## Change in volume per atom and distance to the site's neighbours calculated for point defects in crystals that contain antimony

The table lists the change in volume per atom and distance to the site's neighbours of 11 point defects in crystals that contain antimony, calculated with MACE-MPA-0 in MACE.

```
crystal      crystal structure                      defect  change in volume (%)  mean distance to neighbours (Å)
LaRu2SbO6                   R3                     8.33% N                   1.0                             1.82
PbSb2O6                  P-31m  Sn-doped, cell of 54 atoms                  -0.4                             2.10
K3SbSe4                    R3c  Si-doped, cell of 32 atoms                  -0.3                             2.31
In4Sb3N                  P-4m2                      25% Cd                  -0.3                             2.36
Al2SbAs                  F-43m                    12.5% Si                   0.2                             2.47
CoSbS                    P2_13                    12.5% Ni                   0.7                             2.47
Al3GaSbAs2P                 Pm  Zn-doped, cell of 32 atoms                   0.2                             2.51
MnNiSb            half-Heusler  Ga-doped, cell of 24 atoms                  -1.6                             2.52
Ni9Sn2Sb                P4/mmm  Au-doped, cell of 48 atoms                   1.4                             2.71
PdSbTe                   P2_13  Pt-doped, cell of 24 atoms                  -0.1                             2.74
Bi7Sb                      R3m                    3.57% Ge                  -1.3                             2.89
```

For these crystals, the distance to the site's neighbours and the change in volume per atom appear unrelated. The distance to the site's neighbours hardly distinguishes Zn-doped Al3GaSbAs2P from Ga-doped MnNiSb, at 2.51 Å and 2.52 Å. The change in volume per atom, at 0.2 % and -1.6 %, does.